For 13 crystals of three elements, the elastic constant C11, Poisson's ratio, elastic constant C33 and formation energy were calculated with PBE, using the unnamed plane-wave code, and are listed in the table.

\begin{tabular}{lrrrr}
\hline
crystal & C11 (GPa) & Poisson's ratio & C33 (GPa) & formation energy (eV/atom) \\
\hline
AgReO4 (I4\_1/a) & 42 & 0.4236 & 50.8 & -1.29 \\
SnPb6Se7 (I4/mmm) & 82 & 0.2549 & 116.2 & -0.55 \\
BaMg4Si3 (P4/mmm) & 105 & 0.1810 & 99.8 & -0.29 \\
Ca3PbF8 (P4/mmm) & 110 & 0.3091 & 145.3 & -3.52 \\
AlGa5As6 (R3) & 120 & 0.2347 & 139.1 & -0.36 \\
ZnGaCu2 (P4/mmm) & 164 & 0.3867 & 112.3 & -0.06 \\
Ga2PN (P3m1) & 165 & 0.2721 & 234.6 & -0.17 \\
Hf2GeN4 (I-42d) & 229 & 0.2972 & 257.7 & -0.95 \\
HfPbO3 (P4/mbm) & 241 & 0.2716 & 321.7 & -2.49 \\
TiAlIr2 (P4/mmm) & 349 & 0.2989 & 338.4 & -0.90 \\
ZrHfN2 (P4/nmm) & 452 & 0.2508 & 542.1 & -1.70 \\
HfTiN2 (P4/nmm) & 473 & 0.2378 & 499.3 & -1.66 \\
Ta2NbC3 (P-3m1) & 583 & 0.2280 & 543.3 & -0.65 \\
\hline
\end{tabular}

The elastic constant C11 is highest for Ta2NbC3 and lowest for AgReO4, with values of 583 GPa and 42 GPa. On the whole, the elastic constant C33 and the elastic constant C11 rise together: a higher elastic constant C33 mostly goes with a higher elastic constant C11. For Ca3PbF8 and ZnGaCu2, the relation is reversed. The elastic constant C33 of Ca3PbF8 is higher (145.3 GPa against 112.3 GPa), but its elastic constant C11 is lower (110 GPa against 164 GPa).